Band gap and mean nearest-neighbour distance across films with (110) faces

Below are r2SCAN+rVV10 values of band gap and mean nearest-neighbour distance for 9 films with (110) faces, obtained with the unnamed code.

```
crystal,crystal structure,film,band gap (eV),mean nearest-neighbour distance (Å)
YPO4(110),I4_1/amd,9.7 Å,5.38,1.665
SiGeO4(110),I4_1md,6.5 Å,3.81,1.755
Ti3Pb2O8(110),C2/m,10.6 Å,2.70,1.938
Ba2YNbO6(110),Fm-3m,6.0 Å,2.68,2.109
TiO2(110),rutile,12.9 Å,2.48,1.864
MgZnTe2(110),I-42d,6.7 Å,2.28,2.625
Cs2PtBr6(110),–,"8 Å, Br at the surface",1.85,2.746
Pb7SeS6(110),C2/m,8.3 Å,1.36,2.711
HgZnTe2(110),I-42d,13.4 Å,1.23,2.653
```

A larger band gap tends to go with a smaller mean nearest-neighbour distance. Compared with HgZnTe2(110), Cs2PtBr6(110) has a larger band gap, 1.85 eV against 1.23 eV, but a larger mean nearest-neighbour distance, 2.746 Å against 2.653 Å. YPO4(110) has the largest band gap (5.38 eV), HgZnTe2(110) the smallest (1.23 eV). The mean band gap is 3.41 eV for the 5 crystals that contain oxygen and 1.68 eV for all others.